We calculated the Fermi velocity and density of states near the Fermi level of 10 crystals of the Cu3Au type with TPSS, using VASP 6.6.1, and collected the results in the table below. The crystal structures had been relaxed with PBEsol before these calculations. Values of the mean atomic mass were taken from the formula of each crystal rather than from the calculations.

```
crystal  mean atomic mass (u)  mean Fermi velocity (×10⁵ m/s)  DOS within 0.2 eV of the Fermi level (states/eV per atom)
ScAl3                    31.5                            7.64                                                      0.312
ZrAl3                    43.0                            7.50                                                      0.444
ScIn3                    97.4                            6.40                                                      0.479
ZrIr3                   167.0                            5.28                                                      0.664
MnPt3                   160.0                            4.22                                                      0.743
ZrHg3                   173.2                            4.09                                                      0.816
MgPd3                    85.9                            3.61                                                      0.978
FePd3                    93.8                            3.22                                                      0.833
MnCo3                    57.9                            2.78                                                      1.319
CoPd3                    94.5                            2.55                                                      1.565
```

- The extremes of the Fermi velocity were 7.64 ×10⁵ m/s for ScAl3 and 2.55 ×10⁵ m/s for CoPd3.
- The Fermi velocity tended to fall as the density of states near the Fermi level rose.
- The tendency did not hold for MgPd3 compared with FePd3: with a higher density of states near the Fermi level (0.978 states/eV per atom against 0.833 states/eV per atom), MgPd3 had a higher Fermi velocity, 3.61 ×10⁵ m/s against 3.22 ×10⁵ m/s.
- Grouping the crystals showed a mean Fermi velocity of 3.13 ×10⁵ m/s for the 3 that contain palladium, against 5.42 ×10⁵ m/s for all others.